Point defects in crystals that contain tin and their calculated distance to the site's neighbours and change in volume per atom

For 18 point defects in crystals that contain tin, the distance to the site's neighbours and change in volume per atom were obtained from PBE+D3(BJ) calculations in VASP 6.6.1 and are collected in the following table.

\begin{tabular}{lrrrr}
\hline
crystal & crystal structure & defect & mean distance to neighbours (Å) & change in volume (\%) \\
\hline
CuSnO2 & P4mm & Al-doped, cell of 32 atoms & 1.8372 & 3.47 \\
ZrSnS4 & P3m1 & N-doped, cell of 36 atoms & 2.2016 & -0.91 \\
Sn2SeS3 & P3m1 & V-doped, cell of 36 atoms & 2.4033 & -1.85 \\
ReSnSeS3 & P3m1 & W-doped, cell of 24 atoms & 2.4534 & -1.41 \\
Ge4Sn & Imm2 & 12.5\% As & 2.5017 & 1.54 \\
Ge2Sn & P3m1 & P-doped, cell of 24 atoms & 2.5568 & -0.11 \\
SnSeS & P3m1 & P-doped, cell of 24 atoms & 2.6083 & -2.59 \\
Sn5Se6S4 & P-3m1 & 8.33\% P & 2.6235 & -1.61 \\
Sn3Se2S4 & P-3m1 & P-doped, cell of 36 atoms & 2.6328 & -0.48 \\
TiSnTe2S2 & P3m1 & As-doped, cell of 24 atoms & 2.6445 & 1.34 \\
TiSnTeS3 & P3m1 & 16.7\% P, −0.5\% biaxial strain in the (0001) plane & 2.6550 & -0.13 \\
ZrTi2SnS8 & C2/m & 6.25\% Cl & 2.6836 & 1.18 \\
Ti2Sn2SeS7 & P3m1 & Bi-doped, cell of 36 atoms & 2.6884 & 1.17 \\
ZrHf2SnS8 & P2/m & Bi-doped, cell of 24 atoms & 2.6946 & 2.18 \\
Sn4Se7S & P3m1 & As-doped, cell of 36 atoms & 2.7103 & -2.00 \\
HfSnSe3S & P3m1 & 16.7\% Br & 2.7866 & 0.07 \\
SnBi2Sb2Te7 & P-3m1 & 16.7\% Si & 2.9174 & -1.94 \\
Sn2Te2SeS & P3m1 & 25\% Bi & 2.9253 & 1.74 \\
\hline
\end{tabular}

Among the crystals considered, Al-doped CuSnO2 has the largest change in volume per atom, at 3.47 %, while the smallest change in volume per atom, -2.59 %, is obtained for P-doped SnSeS. The change in volume per atom does not vary in any systematic way with the distance to the site's neighbours for these crystals.